### Computed longitudinal speed of sound and lattice parameter a across crystals of space group Pm-3m

Calculated with LDA in the unnamed plane-wave code, the longitudinal speed of sound and lattice parameter a of 6 crystals of space group Pm-3m are collected in the table below.

```
crystal     longitudinal speed of sound (km/s)  a (Å)
V4N3O                                     8.98  4.052
HfTi3N4                                   8.44  4.264
Hf3TiN4                                   6.66  4.410
Ti4Fe8Sn3C                                6.36  5.768
MnZn3S4                                   5.72  4.956
Mn3ZnS4                                   5.59  4.870
```

By and large, lattice parameter a decreases as longitudinal speed of sound increases across these crystals. Compare Ti4Fe8Sn3C with Mn3ZnS4. The longitudinal speed of sound of Ti4Fe8Sn3C is higher (6.36 km/s against 5.59 km/s), yet its lattice parameter a (5.768 Å) is larger than that of Mn3ZnS4 (4.870 Å). The highest longitudinal speed of sound in the table belongs to V4N3O (8.98 km/s), the lowest to Mn3ZnS4 (5.59 km/s). Of the crystals in the table, 3 contain nitrogen. Their mean longitudinal speed of sound is 8.03 km/s, compared with 5.89 km/s for the remainder.